Computed maximum atomic spin moment and maximum gap near the Fermi level of point defects in crystals that contain nitrogen

The table lists maximum atomic spin moment and maximum gap near the Fermi level for 6 point defects in crystals that contain nitrogen. All values were calculated with SCAN+rVV10 in VASP 6.6.1. Geometries come from a prior relaxation with r2SCAN.

| crystal | crystal structure | defect | max. spin moment of an atom (μB) | max. gap near the Fermi level (eV) |
|---|---|---|---|---|
| SrN6 | Fddd | S-doped, cell of 42 atoms | 0.30 | 1.632 |
| SiGe3Sn2N8 | R3m | Sn vacancy (6-fold site), cell of 27 atoms | 0.48 | 0.229 |
| GaN | wurtzite | Te-doped, cell of 36 atoms | 0.22 | 0.966 |
| ZnGeN2 | Pna2_1 | V-doped, cell of 32 atoms | 0.96 | 1.615 |
| AgBC4N4 | P-43m | Se-doped, cell of 40 atoms | 0.46 | 2.416 |
| Ag3SeNO3 | R3c | Br-doped, cell of 32 atoms | 0.19 | 0.684 |

Maximum gap near the Fermi level does not follow maximum atomic spin moment in any clear way here. Maximum gap near the Fermi level ranges from 0.229 eV for the Sn vacancy in SiGe3Sn2N8 up to 2.416 eV for Se-doped AgBC4N4.